Computed formation energy, maximum zone-centre phonon frequency without LO shift, volume per atom and minimum optical phonon frequency of crystals of space group P-6m2 that contain nitrogen

In this experiment 9 crystals of space group P-6m2 that contain nitrogen were calculated with PET-OMat-S in UPET 0.3.1, and their formation energy, maximum zone-centre phonon frequency without LO shift, volume per atom and minimum optical phonon frequency are set out below.

\begin{tabular}{lrrrr}
\hline
crystal & formation energy (eV/atom) & max. phonon at Γ, no LO shift (cm⁻¹) & volume per atom (Å³) & min. optical phonon at Γ (cm⁻¹) \\
\hline
Al5W2N7 & -0.600 & 717 & 9.384 & -185.98 \\
Nb3AlN4 & -1.033 & 700 & 10.637 & 56.18 \\
Nb2CrN3 & -0.865 & 658 & 10.261 & 75.83 \\
Ta4RuN5 & -0.784 & 627 & 10.876 & -166.52 \\
Li6SbN & -0.313 & 569 & 14.626 & -204.56 \\
NbRuN2 & -0.085 & 533 & 10.724 & -196.26 \\
TaWN2 & -0.691 & 509 & 10.692 & 117.17 \\
Sc2Ni2I3N3 & -0.019 & 423 & 19.147 & -251.25 \\
GdYN2 & -1.621 & 405 & 17.707 & 116.95 \\
\hline
\end{tabular}

No crystal in the table exceeds Sc2Ni2I3N3 in volume per atom (19.147 Å³), and none falls below Al5W2N7 (9.384 Å³). Sorting the table by maximum zone-centre phonon frequency without LO shift shows the volume per atom decreasing for the most part. An exception is Ta4RuN5: its maximum zone-centre phonon frequency without LO shift is higher than that of TaWN2 (627 cm⁻¹ against 509 cm⁻¹), yet its volume per atom is larger (10.876 Å³ against 10.692 Å³). Averaged over the 3 crystals that contain niobium, the volume per atom is 10.541 Å³, against 13.739 Å³ for the others.

Any negative phonon frequency in the table is to be read as an imaginary frequency. It indicates that the structure is unstable in this form.